Computed volume per atom, minimum optical phonon frequency, maximum zone-centre phonon frequency without LO shift and density for crystals of space group P4/mmm

The values in this table come from PET-OMat-S calculations in UPET 0.3.1 and cover the volume per atom, minimum optical phonon frequency, maximum zone-centre phonon frequency without LO shift and density of 11 crystals of space group P4/mmm.

```
crystal       volume per atom (Å³)  min. optical phonon at Γ (cm⁻¹)  max. phonon at Γ, no LO shift (cm⁻¹)  density (g/cm³)
AlCd7                        22.14                            29.52                                   153             7.63
ZnGeTe2                      25.51                           −72.60                                    90             6.40
Sr2NbSbO6                    14.66                          −102.59                                   509             5.50
ZnGa2                        18.29                            20.13                                   198             6.20
Ba2VSnO6                     13.78                          −486.20                                   685             6.51
AlNi6Au                      11.90                           111.01                                   328            10.05
Ti3Nb2MoN6                   10.24                          −207.64                                   592             6.88
Sr2MnPtO6                    12.57                          −258.66                                   637             6.88
TiPbSO2                      15.75                          −336.34                                   380             6.73
AlGaCo2                      11.77                           183.57                                   348             7.57
Ca4Mn2In2O11                 12.85                          −239.52                                   847             4.60
```

The maximum zone-centre phonon frequency without LO shift ranges from 90 cm⁻¹ for ZnGeTe2 to 847 cm⁻¹ for Ca4Mn2In2O11. In general, the maximum zone-centre phonon frequency without LO shift falls as the minimum optical phonon frequency rises, although not in every case. Counter to this tendency, the maximum zone-centre phonon frequency without LO shift of AlGaCo2 (348 cm⁻¹) is higher than that of ZnGeTe2 (90 cm⁻¹), even though the minimum optical phonon frequency of AlGaCo2 is higher (183.57 cm⁻¹ vs −72.60 cm⁻¹). Another exception involves Ti3Nb2MoN6 and TiPbSO2. The minimum optical phonon frequency of Ti3Nb2MoN6 is higher than that of TiPbSO2, at −207.64 cm⁻¹ versus −336.34 cm⁻¹, but its maximum zone-centre phonon frequency without LO shift of 592 cm⁻¹ is higher than the 380 cm⁻¹ of TiPbSO2. We report imaginary phonon frequencies as negative numbers in the table. A structure with one or more of them is not stable in this form.